**Crystals of space group I-42m that contain selenium: calculated lattice parameter c, mean nearest-neighbour distance and density**

Here we give the lattice parameter c, mean nearest-neighbour distance and density for 6 crystals of space group I-42m that contain selenium. These are calculated values, obtained with SevenNet-0+D3(BJ) in SevenNet. The mean atomic mass depends only on the formula, so it is not a result of the calculations.

| crystal | c (Å) | mean atomic mass (u) | mean nearest-neighbour distance (Å) | density (g/cm³) |
|---|---|---|---|---|
| ZrHf2SnSe8 | 13.250 | 99.89 | 2.73 | 7.094 |
| Zr3HfSe8 | 13.116 | 90.33 | 2.73 | 6.491 |
| Zr2HfTiSe8 | 13.138 | 86.71 | 2.61 | 6.346 |
| ZnCu2GeSe4 | 11.107 | 72.62 | 2.40 | 5.578 |
| Mg2GaAgSe4 | 11.262 | 67.76 | 2.49 | 4.439 |
| Li3PSe4 | 10.125 | 45.96 | 2.33 | 3.459 |

The lattice parameter c ranges from 10.125 Å for Li3PSe4 to 13.250 Å for ZrHf2SnSe8. Sorting the table by lattice parameter c shows the mean nearest-neighbour distance mostly increasing along with it. The trend has exceptions. Zr2HfTiSe8 has a larger lattice parameter c than Zr3HfSe8 (13.138 Å against 13.116 Å), yet its mean nearest-neighbour distance, 2.61 Å, is smaller than that of Zr3HfSe8, 2.73 Å. For the other crystals the mean lattice parameter c is 10.831 Å, whereas the 3 crystals that contain zirconium average 13.168 Å.